Calculations with TASK in GPAW gave the effective electron mass and band gap of 18 crystals of two elements, which are listed here. The geometries used here had been relaxed with PBEsol. The column of mean atomic mass follows from composition alone.

```
crystal    structure  mean atomic mass (u)  electron mass (mₑ)  band gap (eV)
BeO         wurtzite                  12.5               0.571           9.89
SiO2          rutile                  20.0               0.466           7.77
BN          wurtzite                  12.4               0.387           6.27
MgS        rock salt                  28.2               0.396           5.13
ZrO2          P2_1/c                  41.1               1.482           4.87
SrS        rock salt                  59.8               0.420           3.94
ZnS      zinc blende                  48.7               0.239           3.89
BeTe     zinc blende                  68.3               0.345           3.03
GaN      zinc blende                  41.9               0.193           2.92
Li3N        P6_3/mmc                   8.7               0.382           2.58
SO3             R-3c                  20.0               0.694           2.58
CsAu       CsCl type                 164.9               0.277           2.47
Li3P        P6_3/mmc                  12.9               0.316           1.74
Li3As       P6_3/mmc                  23.9               0.306           1.73
BAs      zinc blende                  42.9               0.273           1.59
Li3Sb       P6_3/mmc                  35.6               0.293           1.51
BP       zinc blende                  20.9               0.290           1.47
InN         wurtzite                  64.4               0.053           0.50
```

Of the crystals listed, ZrO2 has the largest effective electron mass (1.482 mₑ) and InN the smallest effective electron mass (0.053 mₑ). Where the effective electron mass is larger, the band gap is usually larger as well. The tendency does not hold for Li3P and ZnS. Although Li3P has the larger effective electron mass, 0.316 mₑ compared with 0.239 mₑ, its band gap of 1.74 eV is smaller than the 3.89 eV of ZnS. In the series Li3N 0.382 mₑ, Li3P 0.316 mₑ, Li3As 0.306 mₑ, Li3Sb 0.293 mₑ, one element is replaced by the next one down its group, and the effective electron mass falls at each step. For the 4 crystals that contain oxygen, the mean effective electron mass is 0.803 mₑ. For the remaining crystals it is 0.298 mₑ.